**Longitudinal speed of sound and Debye temperature in a set of crystals of space group P1**

For 15 crystals of space group P1, I calculated longitudinal speed of sound and Debye temperature with PET-OMAD-S in UPET 0.3.1, and the table collects them. Mean atomic masses are taken from the formulas rather than calculated.

| crystal | longitudinal speed of sound (km/s) | mean atomic mass (u) | elastic Debye temperature (K) |
|---|---|---|---|
| ScAl6GaN8 | 9.3 | 24 | 761.75 |
| Mg2WMoH4O10 | 4.9 | 27 | 400.03 |
| Si10Ge5Sn | 6.0 | 48 | 408.62 |
| Si5GeSn2 | 5.4 | 56 | 344.72 |
| Al3Ga2InAs4P2 | 5.2 | 58 | 338.49 |
| Al3GaIn8P12 | 5.2 | 60 | 324.03 |
| Ga5InAs2P4 | 5.1 | 61 | 340.78 |
| Cd2SiGeAsP3 | 5.1 | 62 | 320.08 |
| AlGa3In8P12 | 5.0 | 64 | 315.47 |
| AlIn5AsP5 | 4.8 | 69 | 291.71 |
| Zn4Cd6Te3SeS6 | 4.0 | 80 | 226.82 |
| AlGa2In3Sb6 | 3.7 | 103 | 207.07 |
| InAgTeSe | 3.5 | 107 | 207.56 |
| Cu2Au3Sn | 3.2 | 139 | 150.85 |
| ZnCdHg10Te12 | 2.4 | 155 | 132.73 |

The highest longitudinal speed of sound in the table belongs to ScAl6GaN8 at 9.3 km/s, and the lowest to ZnCdHg10Te12 at 2.4 km/s. By and large, the longitudinal speed of sound is higher for crystals whose Debye temperature is higher. An exception shows up with Mg2WMoH4O10, whose Debye temperature of 400.03 K is higher than that of Al3GaIn8P12 (324.03 K). Its longitudinal speed of sound, 4.9 km/s, is nonetheless lower than the 5.2 km/s of Al3GaIn8P12. Mean longitudinal speed of sound: 3.3 km/s for the 3 crystals that contain tellurium, 5.2 km/s for all the others.

Keep in mind that some of these crystals exist only on paper, and calculations of this kind cannot tell whether each one can be made.